### Crystals that contain gallium: minimum direct gap, effective hole mass and effective electron mass

The minimum direct gap, effective hole mass and effective electron mass of 12 crystals that contain gallium were calculated with revPBE+D3(BJ), using CP2K 2026.2, and are collected in the table. Before these calculations, the structures were relaxed with PBEsol. The mean atomic mass column is obtained from the formula, not from the calculations.

```
crystal              minimum direct gap (eV)  mean atomic mass (u)  hole mass (mₑ)  electron mass (mₑ)
La2AlGaO6 (I4/m)                       3.646                 47.05             1.2                0.52
Al3GaInP5 (Imm2)                       1.538                 42.04             0.3                0.38
Al4GaInN6 (P3m1)                       1.579                 31.38             0.8                0.34
SrGa2As2 (P2_1/c)                      1.282                 75.38             0.6                0.33
LiGaTeS (R3m)                          1.615                 59.08             0.3                0.28
Al4GaAs4P (R3m)                        1.363                 50.83             0.2                0.15
AlGa2In2P5 (R3m)                       1.001                 55.09             0.2                0.12
AlGaIn2S6 (P-6m2)                      0.403                 51.87             0.8                0.09
Al3GaInAs5 (Imm2)                      1.033                 64.01             0.2                0.08
GaInN2 (Cm)                            0.569                 53.14             0.2                0.08
Al3GaInSb5 (Imm2)                      0.688                 87.43             0.1                0.06
Al2Ga2InAs5 (I-4m2)                    0.727                 68.28             0.1                0.06
```

The extremes of minimum direct gap are La2AlGaO6 with 3.646 eV and AlGaIn2S6 with 0.403 eV. Where the minimum direct gap is larger, the effective electron mass is mostly larger too. Compare Al2Ga2InAs5 with AlGaIn2S6: the minimum direct gap is 0.727 eV and 0.403 eV respectively, so Al2Ga2InAs5 has the larger minimum direct gap, yet its effective electron mass is smaller (0.06 mₑ against 0.09 mₑ). Crystals that contain indium (8 of them) have an average minimum direct gap of 0.942 eV, and the others one of 1.976 eV.